Calculated density of states near the Fermi level and maximum atomic spin moment for crystals of space group Pmm2

Below are 13 crystals of space group Pmm2. For each, the table gives density of states near the Fermi level and maximum atomic spin moment, calculated with LDA in SIESTA. The structures were relaxed beforehand with PBE, a different method.

\begin{tabular}{lrr}
\hline
crystal & DOS within 0.2 eV of the Fermi level (states/eV per atom) & max. spin moment of an atom (μB) \\
\hline
CoNiSn2 & 0.634 & 0.3 \\
MnCo2Au & 0.938 & 3.5 \\
Fe2Ni3Pd2Ir & 0.945 & 3.1 \\
FeCoPd2 & 0.951 & 2.9 \\
MnFe2Ni3Pd2 & 0.966 & 3.6 \\
MnFe2Au & 0.970 & 3.4 \\
MnNi2Au & 0.991 & 3.6 \\
MnAuIr2 & 1.005 & 3.5 \\
Fe3Ni5 & 1.035 & 2.6 \\
FeCo7 & 1.042 & 2.4 \\
CoAgAu2 & 1.149 & 1.8 \\
Fe2Ni3Pd2Ru & 1.228 & 3.0 \\
MnCo2Pt & 1.560 & 2.9 \\
\hline
\end{tabular}

Knowing the density of states near the Fermi level of a crystal here does not help predict its maximum atomic spin moment. Group the crystals by whether they contain manganese. There are 6 that do, with a mean maximum atomic spin moment of 3.4 μB. The others have a mean of 2.3 μB.